All substitution energy, change in volume per atom and distance to the site's neighbours values for the 11 point defects in crystals that contain tellurium below were calculated in the unnamed code at the PBEsol level.

| crystal | crystal structure | defect | substitution energy (eV) | change in volume (%) | mean distance to neighbours (Å) |
|---|---|---|---|---|---|
| ThGeTe | I4/mmm | Cl-doped, cell of 30 atoms | -0.71 | -0.8 | 3.447 |
| Cd3Hg3Te4Se2 | Cm | Cl-doped, cell of 24 atoms | 0.14 | 2.5 | 2.994 |
| GaCuTe2 | I-42d | Pb-doped, cell of 32 atoms | 1.10 | 2.5 | 2.957 |
| PbTe | rock salt | Ti-doped, cell of 32 atoms | 0.69 | -2.0 | 2.921 |
| ZnCdHgTe3 | P3m1 | In-doped, −2.4% biaxial strain in the (0001) plane, cell of 24 atoms | 0.32 | 1.2 | 2.823 |
| MgZnCd2Te4 | Amm2 | Bi-doped, cell of 32 atoms | 2.04 | 0.4 | 2.797 |
| ZnTe | wurtzite | Ta-doped, cell of 36 atoms | 3.66 | 1.4 | 2.703 |
| Cu2HgSiTe4 | I-42m | Zn-doped, cell of 40 atoms | -0.40 | -1.0 | 2.666 |
| Zn7TeSe2S4 | R3m | Ga-doped, cell of 42 atoms | 1.44 | 1.1 | 2.532 |
| Re3MoTe4S4 | R3m | Al-doped, cell of 48 atoms | 1.44 | 1.4 | 2.384 |
| CuPb2TeO6 | I4/m | N-doped, cell of 50 atoms | 4.39 | 0.7 | 1.988 |

Of all the crystals in the table, Cl-doped ThGeTe shows the largest distance to the site's neighbours (3.447 Å) and N-doped CuPb2TeO6 the smallest (1.988 Å). There is a general tendency for the substitution energy to be lower in crystals whose distance to the site's neighbours is larger. Pb-doped GaCuTe2 and Zn-doped Cu2HgSiTe4 go against this: Pb-doped GaCuTe2 has the larger distance to the site's neighbours of the two (2.957 Å against 2.666 Å), yet its substitution energy is higher (1.10 eV against -0.40 eV). The comparison of Ta-doped ZnTe with Al-doped Re3MoTe4S4 yields an exception too, because the distance to the site's neighbours of Ta-doped ZnTe is larger (2.703 Å against 2.384 Å) and yet its substitution energy is higher, 3.66 eV as opposed to 1.44 eV for Al-doped Re3MoTe4S4. Ta-doped ZnTe and Zn-doped Cu2HgSiTe4 nearly match in distance to the site's neighbours, at 2.703 Å and 2.666 Å, but not in substitution energy, where they give 3.66 eV and -0.40 eV. All defects considered here are neutral, with energies given for atoms exchanged with the pure elements.